**Heat capacity at 300 K, linear thermal expansion coefficient at 300 K, formation energy and Grüneisen parameter calculated for crystals that contain lithium**

Here the heat capacity at 300 K, linear thermal expansion coefficient at 300 K, formation energy and Grüneisen parameter of 6 crystals that contain lithium are shown. Each value was calculated in VASP 6.6.1, with PBEsol as the method.

| crystal | isobaric heat capacity at 300 K (J/(K·mol of atoms)) | linear thermal expansion at 300 K (×10⁻⁶/K) | formation energy (eV/atom) | Grüneisen parameter at 300 K |
|---|---|---|---|---|
| LiI (rock salt) | 26 | 46 | −1.3779 | 2.02 |
| RbLiSe (P4/nmm) | 24 | 29 | −1.2004 | 1.35 |
| K4Li4TeS3 (I4mm) | 24 | 29 | −1.1832 | 1.40 |
| Li3P (P6_3/mmc) | 21 | 21 | −0.7069 | 1.10 |
| LiMgSb (half-Heusler) | 23 | 16 | −0.3783 | 1.16 |
| Li2AgGe (F-43m) | 23 | 23 | −0.3447 | 1.63 |

Of all crystals in the table, Li2AgGe has the highest formation energy, −0.3447 eV/atom, while LiI has the lowest formation energy, −1.3779 eV/atom. When the crystals are compared in pairs, the one with the larger linear thermal expansion coefficient at 300 K usually has the lower formation energy. An exception to this tendency is formed by Li2AgGe and Li3P. The linear thermal expansion coefficient at 300 K of Li2AgGe is larger (23 ×10⁻⁶/K against 21 ×10⁻⁶/K), yet its formation energy (−0.3447 eV/atom) is higher than that of Li3P (−0.7069 eV/atom).